## Crystals of space group P2_1 that contain iridium, with lattice parameter b and lattice parameter a

This table holds calculated lattice parameter b and lattice parameter a for 9 crystals of space group P2_1 that contain iridium. The method is PBEsol, and the program is VASP 6.6.1. Mean atomic mass is given for reference. It is determined by the formula, not computed.

```
crystal     b (Å)  a (Å)  mean atomic mass (u)
RhIrSb2Se2   6.18  6.176                 116.1
Ir2SbAsS2    5.91  5.908                 107.5
CoIrSiGe     4.62  4.653                  88.0
IrRuSiGe     4.81  4.759                  98.5
Al2CoIr      4.72  4.681                  76.3
CoIrSi2      4.59  4.562                  76.8
CoIrGe2      4.74  4.735                  99.1
IrRuSi2      4.70  4.697                  87.4
IrMoGe2      4.84  4.936                 108.4
```

The lattice parameter a ranges from 4.562 Å for CoIrSi2 up to 6.176 Å for RhIrSb2Se2. Crystals with a larger lattice parameter a mostly have a larger lattice parameter b too. Compare IrRuSi2 and Al2CoIr. The lattice parameter a of IrRuSi2 is larger, 4.697 Å against 4.681 Å, but its lattice parameter b is smaller: 4.70 Å against 4.72 Å.